For each of 12 crystals that contain cadmium, the file records the formation energy and maximum zone-centre phonon frequency without LO shift as calculated with PBE using GPAW.

| crystal | formation energy (eV/atom) | max. phonon at Γ, no LO shift (cm⁻¹) |
|---|---|---|
| MgCd2Se2S (Imm2) | -0.8660 | 313.83 |
| ZnCdTe2 (P3m1) | -0.4430 | 162.57 |
| CaCdSeS (Pmm2) | -1.2127 | 273.47 |
| Zn2CdSe2S (I-4m2) | -0.6933 | 271.91 |
| ZnCd3Te2Se2 (P3m1) | -0.5316 | 185.49 |
| ZnCd3Se4 (P-43m) | -0.6422 | 181.79 |
| Cd4Te2SeS (Pm) | -0.5195 | 243.42 |
| ZnCd3Te4 (P3m1) | -0.4454 | 172.42 |
| CaCd2Sb2 (P-3m1) | -0.4657 | 158.60 |
| CdCuF3 (P2/m) | -1.6209 | 520.85 |
| CdHgTeSe (P3m1) | -0.3730 | 149.86 |
| CdTe (rock salt) | -0.2787 | 68.23 |

On the whole, maximum zone-centre phonon frequency without LO shift and formation energy move in opposite directions: where the maximum zone-centre phonon frequency without LO shift is higher, the formation energy tends to be lower. Cd4Te2SeS and ZnCd3Se4 go against this tendency. The maximum zone-centre phonon frequency without LO shift of Cd4Te2SeS is higher (243.42 cm⁻¹ compared with 181.79 cm⁻¹), but its formation energy, at -0.5195 eV/atom, is higher than the -0.6422 eV/atom of ZnCd3Se4.